**Surface energy and mean nearest-neighbour distance of films with (001) faces**

This table holds calculated values of the surface energy and mean nearest-neighbour distance for 9 films with (001) faces. The calculations were done in SIESTA 5.4.2 at the PBEsol level.

```
crystal      crystal structure    film  surface energy (J/m²)  mean nearest-neighbour distance (Å)
Sn(001)                    fcc   9.5 Å                  0.471                                3.258
BaSe(001)            rock salt   9.8 Å                  0.394                                3.235
Al(001)                    fcc   6.0 Å                  1.127                                2.845
CaBr2(001)              rutile   4.4 Å                  0.291                                2.771
Nb(001)                    bcc   4.9 Å                  2.604                                2.723
CuAuSn(001)             I4/mmm  12.8 Å                  0.932                                2.709
Si(001)               I4_1/amd   7.2 Å                  1.250                                2.450
SrNiO2(001)               Cmcm   3.7 Å                  1.163                                1.972
RuO2(001)               rutile   7.8 Å                  2.138                                1.886
```

Crystals with a higher surface energy mostly have a smaller mean nearest-neighbour distance, although this is a tendency rather than a strict rule. Not every pair follows this. Although Nb(001) has a higher surface energy than SrNiO2(001) (2.604 J/m² against 1.163 J/m²), its mean nearest-neighbour distance is larger (2.723 Å against 1.972 Å). Likewise, Sn(001) and CaBr2(001) do not follow the tendency. With 0.471 J/m², the surface energy of Sn(001) is higher than the 0.291 J/m² of CaBr2(001), but its mean nearest-neighbour distance of 3.258 Å is larger than the 2.771 Å found for CaBr2(001). Nb(001) has the highest surface energy of the table, 2.604 J/m². At the other end is CaBr2(001), with 0.291 J/m².